Outward shift of the neighbours and maximum shift of a host atom of point defects in crystals that contain silicon

This page collects 11 point defects in crystals that contain silicon together with their outward shift of the neighbours and maximum shift of a host atom, which we calculated with GFN1-xTB using tblite 0.8.0.

| crystal | crystal structure | defect | mean outward shift of neighbours (Å) | max. shift of a host atom (Å) |
|---|---|---|---|---|
| SiGe4Sn | P3m1 | Sn-on-Ge antisite (next to 3 Ge and 1 Sn), cell of 24 atoms | 0.127 | 0.13 |
| SiGe2 | P3m1 | Ge vacancy (next to 1 Ge and 3 Si), cell of 23 atoms | -0.636 | 2.29 |
| CoSi2 | fluorite | Si vacancy, cell of 23 atoms | -0.025 | 0.02 |
| SiGe | P-3m1 | Ge-on-Si antisite, cell of 36 atoms | 0.045 | 0.05 |
| Si3Ge4Sn3 | R3m | Ge-on-Si antisite (next to 1 Ge and 3 Si), cell of 30 atoms | 0.045 | 0.05 |
| Si3Sn | R3m | Si-on-Sn antisite, cell of 28 atoms | -0.205 | 0.24 |
| Si4Ge3C | P-43m | C-on-Si antisite, cell of 32 atoms | -0.421 | 0.42 |
| Si7Sn | P-43m | Si-on-Sn antisite, cell of 64 atoms | -0.192 | 0.19 |
| Si2GeSn | Pmm2 | Sn vacancy, +1.5% biaxial strain in the (001) plane, cell of 31 atoms | -0.434 | 0.65 |
| ZnCo3Si5 | P3m1 | Si-on-Zn antisite, cell of 36 atoms | -0.034 | 0.05 |
| SiGe3 | R-3m | Ge-on-Si antisite, +1% biaxial strain in the (0001) plane, cell of 32 atoms | 0.031 | 0.04 |

The maximum shift of a host atom and the outward shift of the neighbours broadly move in opposite directions here, with a larger maximum shift of a host atom typically paired with a smaller outward shift of the neighbours. The Sn-on-Ge antisite in SiGe4Sn and the Si vacancy in CoSi2 break the pattern: the Sn-on-Ge antisite in SiGe4Sn has the larger maximum shift of a host atom of the two (0.13 Å versus 0.02 Å), and still its outward shift of the neighbours (0.127 Å) is larger than that of the Si vacancy in CoSi2 (-0.025 Å).